# Crystals that contain lutetium and their shear modulus, elastic constant C11 and Debye temperature

This section treats 14 crystals that contain lutetium. The table gives their shear modulus, elastic constant C11 and Debye temperature, each computed with PET-OMat-S in UPET.

| crystal | structure | shear modulus (GPa) | C11 (GPa) | elastic Debye temperature (K) |
|---|---|---|---|---|
| LiLu2ZnIn2 | P-6m2 | 29 | 102 | 223.26 |
| LuTlSe2 | R-3m | 24 | 74 | 188.31 |
| LuN | rock salt | 135 | 340 | 469.02 |
| Lu2Ga8Cu | P4/mmm | 33 | 119 | 256.02 |
| LuRu | CsCl type | 44 | 206 | 239.08 |
| LaLuO3 | P-6m2 | 32 | 139 | 285.69 |
| SrLuFe2O5 | P4/mmm | 59 | 233 | 425.58 |
| LuPtBi | half-Heusler | 44 | 145 | 209.52 |
| LuPdSb | half-Heusler | 47 | 145 | 256.41 |
| LuNiSb | half-Heusler | 68 | 203 | 320.05 |
| Lu3TlC | Pm-3m | 77 | 202 | 305.54 |
| Lu3Sc5S | P-62m | 29 | 84 | 251.45 |
| Lu3AsSe3 | R3m | 27 | 97 | 206.42 |
| Lu2Pd2Sn | P4/mbm | 37 | 133 | 223.44 |

For the elastic constant C11, LuN marks the upper end of the table at 340 GPa, and LuTlSe2 marks the lower end at 74 GPa. The table shows a general tendency for the elastic constant C11 to rise as the shear modulus rises. Compare Lu3TlC with LuRu. The shear modulus of Lu3TlC is higher (77 GPa against 44 GPa), while its elastic constant C11 is lower (202 GPa against 206 GPa).